## Table of effective hole mass, minimum direct gap and effective electron mass for crystals of space group Pnma

Calculated data: effective hole mass, minimum direct gap and effective electron mass of 8 crystals of space group Pnma. Method: r2SCAN. Program: VASP. Before these calculations, all structures had been relaxed with PBEsol. The mean atomic mass is not a calculated result. It follows from the formula.

| crystal | mean atomic mass (u) | hole mass (mₑ) | minimum direct gap (eV) | electron mass (mₑ) |
|---|---|---|---|---|
| CsCSN | 47.75 | 4.005 | 4.63 | 0.9 |
| La2TiO5 | 50.71 | 2.182 | 4.03 | 2.2 |
| ZnSiO3 | 28.29 | 2.086 | 4.55 | 0.3 |
| LiClO3 | 18.08 | 2.328 | 5.36 | 2.3 |
| LiHgPO4 | 43.21 | 1.785 | 2.09 | 0.4 |
| LaLuO3 | 72.38 | 1.175 | 4.76 | 2.0 |
| LaScO3 | 46.37 | 1.582 | 4.56 | 1.3 |
| In2SnO5 | 53.54 | 1.558 | 1.55 | 0.2 |

There is a tendency here. Crystals with a larger minimum direct gap usually have a larger effective electron mass. Compare CsCSN with La2TiO5. CsCSN has the larger minimum direct gap (4.63 eV against 4.03 eV), but its effective electron mass is smaller (0.9 mₑ against 2.2 mₑ). For ZnSiO3 and LaScO3, the minimum direct gap is close (4.55 eV, 4.56 eV). The effective electron mass is 0.3 mₑ for ZnSiO3 and 1.3 mₑ for LaScO3. The minimum direct gap of LiClO3 is 5.36 eV, the largest here. The minimum direct gap of In2SnO5 is 1.55 eV, the smallest here.